Table of density, mean nearest-neighbour distance and formation energy for crystals of space group Fd-3m

The table lists the calculated density, mean nearest-neighbour distance and formation energy of 9 crystals of space group Fd-3m, obtained with r2SCAN+SOC in the unnamed code. Mean atomic masses derive from the formulas, not from the calculations.

| crystal | density (g/cm³) | mean atomic mass (u) | mean nearest-neighbour distance (Å) | formation energy (eV/atom) |
|---|---|---|---|---|
| Sc2C | 3.2 | 33.97 | 2.2882 | −0.638 |
| Ti2C | 4.5 | 35.91 | 2.1021 | −0.796 |
| NaIn | 4.7 | 68.91 | 3.1719 | −0.255 |
| Zr2C | 6.2 | 64.82 | 2.2950 | −0.789 |
| TiW | 12.0 | 115.85 | 2.7519 | −0.008 |
| VW | 13.4 | 117.39 | 2.6650 | −0.069 |
| WMo | 14.7 | 139.90 | 2.7370 | 0.005 |
| Ta2C | 14.9 | 124.64 | 2.1775 | −0.563 |
| TaW | 18.1 | 182.39 | 2.7925 | −0.062 |

The largest mean nearest-neighbour distance, 3.1719 Å, belongs to NaIn, the smallest, 2.1021 Å, to Ti2C. A higher formation energy tends to go with a larger mean nearest-neighbour distance. Although the formation energy of WMo is higher than that of NaIn (0.005 eV/atom against −0.255 eV/atom), its mean nearest-neighbour distance is smaller (2.7370 Å against 3.1719 Å).